### The maximum atomic spin moment and band gap of crystals that contain manganese

This table covers 14 crystals that contain manganese. Their maximum atomic spin moment and band gap were obtained from calculations with HSE06 in the unnamed code. A relaxation with PBE preceded these calculations and supplied the crystal structures. The mean atomic mass is not a calculated result but follows directly from the chemical formula.

```json
[
  {"crystal": "MnTe2", "structure": "Fd-3m", "max. spin moment of an atom (μB)": 3.91, "band gap (eV)": 0.000, "mean atomic mass (u)": 103.38},
  {"crystal": "Mn6Zn2BN", "structure": "P4/mmm", "max. spin moment of an atom (μB)": 3.32, "band gap (eV)": 0.000, "mean atomic mass (u)": 48.52},
  {"crystal": "BaMnSb2", "structure": "I4/mmm", "max. spin moment of an atom (μB)": 4.32, "band gap (eV)": 0.000, "mean atomic mass (u)": 108.95},
  {"crystal": "TiMn2MoO6", "structure": "R3", "max. spin moment of an atom (μB)": 4.08, "band gap (eV)": 0.000, "mean atomic mass (u)": 34.97},
  {"crystal": "La2Mn2N3Cl3", "structure": "P-6m2", "max. spin moment of an atom (μB)": 4.24, "band gap (eV)": 0.000, "mean atomic mass (u)": 53.61},
  {"crystal": "MgMnSe2", "structure": "R3m", "max. spin moment of an atom (μB)": 4.44, "band gap (eV)": 2.200, "mean atomic mass (u)": 59.30},
  {"crystal": "MnNiO3", "structure": "R-3", "max. spin moment of an atom (μB)": 2.60, "band gap (eV)": 3.058, "mean atomic mass (u)": 32.33},
  {"crystal": "TiMnO3", "structure": "R-3", "max. spin moment of an atom (μB)": 4.15, "band gap (eV)": 3.122, "mean atomic mass (u)": 30.16},
  {"crystal": "MnO2", "structure": "Fd-3m", "max. spin moment of an atom (μB)": 2.73, "band gap (eV)": 3.152, "mean atomic mass (u)": 28.98},
  {"crystal": "CaLi2Mn3O8", "structure": "R-3m", "max. spin moment of an atom (μB)": 2.70, "band gap (eV)": 3.431, "mean atomic mass (u)": 24.77},
  {"crystal": "MgMnO3", "structure": "R-3", "max. spin moment of an atom (μB)": 2.67, "band gap (eV)": 3.788, "mean atomic mass (u)": 25.45},
  {"crystal": "CaMnO2", "structure": "I4_1/amd", "max. spin moment of an atom (μB)": 4.33, "band gap (eV)": 3.789, "mean atomic mass (u)": 31.75},
  {"crystal": "Na4Li2MnCl8", "structure": "I4/mmm", "max. spin moment of an atom (μB)": 4.51, "band gap (eV)": 5.340, "mean atomic mass (u)": 29.63},
  {"crystal": "Na2Li4MnCl8", "structure": "I4/mmm", "max. spin moment of an atom (μB)": 4.50, "band gap (eV)": 5.561, "mean atomic mass (u)": 27.49}
]
```

The maximum atomic spin moment is largest for Na4Li2MnCl8, with 4.51 μB, and smallest for MnNiO3, with 2.60 μB. In these crystals, the band gap and the maximum atomic spin moment do not appear to be related in any clear way.